The following table collects calculated values of the band gap, mean nearest-neighbour distance and layer spacing for 13 sheets that contain tellurium. Each value was obtained with r2SCAN+D3(BJ), as implemented in the unnamed code.

\begin{tabular}{lrrrr}
\hline
crystal & form & band gap (eV) & mean nearest-neighbour distance (Å) & layer spacing (Å) \\
\hline
ThTe2I2 & 2 layers & 1.399 & 2.9929 & 7.312 \\
Bi2TeSe2 & 2 layers & 1.102 & 2.9390 & 9.965 \\
In4TeSeS2 & 2 layers & 1.523 & 2.5823 & 8.597 \\
MoTeS & 3 layers & 0.000 & 2.5185 & 6.598 \\
GeBiTe3 & 3 layers & 0.838 & 2.6685 & 7.274 \\
CuTe & 2 layers & 0.000 & 2.5835 & 7.043 \\
Zr3TiTe8 & 2 layers & 0.000 & 2.8436 & 6.952 \\
ZrTe5 & 3 layers & 0.000 & 2.8865 & 7.392 \\
Ga3In3Te4Se2 & 2 layers & 1.315 & 2.6112 & 7.673 \\
Ga2TeSe & 4 layers & 0.691 & 2.4960 & 8.277 \\
AlGaTe2 & 2 layers & 1.707 & 2.5711 & 8.609 \\
TaTeS & 4 layers & 0.000 & 2.5766 & 6.579 \\
As2Te2S & 2 layers & 0.973 & 2.7516 & 9.687 \\
\hline
\end{tabular}

The band gap and the layer spacing tend to increase together. The tendency does not hold for ThTe2I2 and Ga2TeSe: ThTe2I2 has the larger band gap, 1.399 eV against 0.691 eV, but a smaller layer spacing, 7.312 Å against 8.277 Å.